# Energy above the bulk, effective electron mass and band gap for a set of single layers

For 11 single layers, the energy above the bulk, effective electron mass and band gap were calculated with r2SCAN+D3(BJ), using the unnamed plane-wave code, and are given below.

| crystal | energy above the bulk (J/m²) | electron mass (mₑ) | band gap (eV) |
|---|---|---|---|
| WS2 | 0.5 | 0.30 | 1.968 |
| SiSeS | 0.3 | 0.25 | 1.040 |
| PbF4 | 0.4 | 0.98 | 3.503 |
| Cu2SO4 | 0.6 | 0.89 | 2.412 |
| CaCl2O4 | 0.3 | 0.87 | 3.496 |
| Bi3SbTe3Se3 | 0.3 | 0.12 | 1.107 |
| GeSnS4 | 0.3 | 0.32 | 1.727 |
| Nb2SeS3Br4 | 0.3 | 0.88 | 1.691 |
| Sb6Te4Se4S | 0.3 | 0.14 | 0.892 |
| W2MoSeS5 | 0.4 | 0.38 | 1.844 |
| MgSn5O6 | 0.4 | 1.49 | 3.102 |

Of the crystals in the table, MgSn5O6 had the largest effective electron mass, at 1.49 mₑ, and Bi3SbTe3Se3 the smallest, at 0.12 mₑ. Crystals with a larger band gap mostly had a larger effective electron mass as well. One counterexample was WS2, whose band gap of 1.968 eV was larger than that of Nb2SeS3Br4, at 1.691 eV. Its effective electron mass, 0.30 mₑ, was nevertheless smaller than the 0.88 mₑ found for Nb2SeS3Br4. Of the crystals in the table, 3 contain oxygen. Their effective electron mass averaged 1.08 mₑ, whereas the others averaged 0.42 mₑ.